The table lists the electron affinity and ionisation energy of 16 films that contain oxygen, calculated with optB86b-vdW in VASP. Before these calculations, PBE relaxes the crystal structures.

```
crystal          crystal structure    film  electron affinity (eV)  ionisation energy (eV)
Ta2O5(010)                    Pmmn   6.6 Å                   3.871                   5.786
MgAlInO4(11-20)                R3m   8.3 Å                   4.162                   5.900
SrCuO2(001)                   Cmcm   8.0 Å                   3.606                   4.168
TiO2(100)                   rutile   9.3 Å                   5.461                   7.862
ZnBeO2(11-20)                 P3m1   7.4 Å                   3.784                   6.215
Al2O3(0001)                   R-3c   8.8 Å                   2.248                   6.785
GeO2(0001)                  P3_221   5.8 Å                   6.453                   8.293
NbAlO4(010)                   Cmmm   9.9 Å                   5.806                   7.246
SiO2(100)                 P4_12_12  12.7 Å                   5.199                   7.378
SnO2(001)                   rutile   8.1 Å                   6.185                   6.576
Y2O3(0001)                    R-3c   7.6 Å                   1.831                   4.162
La2SO2(11-20)                P-3m1   8.1 Å                   2.024                   4.393
HfGeO4(100)                   Cmmm   6.6 Å                   6.701                   8.242
LaTiTaO6(11-20)               P312  10.5 Å                   4.087                   6.903
TiSiO4(010)                 Pmn2_1   9.0 Å                   4.928                   7.763
HfNbO4(010)                   Pmmn   7.2 Å                   3.444                   3.585
```

The electron affinity ranges from 1.831 eV for Y2O3(0001) to 6.701 eV for HfGeO4(100). In most pairs of crystals, the one with the higher ionisation energy also has the larger electron affinity. Compare Al2O3(0001) with Ta2O5(010): Al2O3(0001) has the higher ionisation energy (6.785 eV versus 5.786 eV) but the smaller electron affinity (2.248 eV versus 3.871 eV).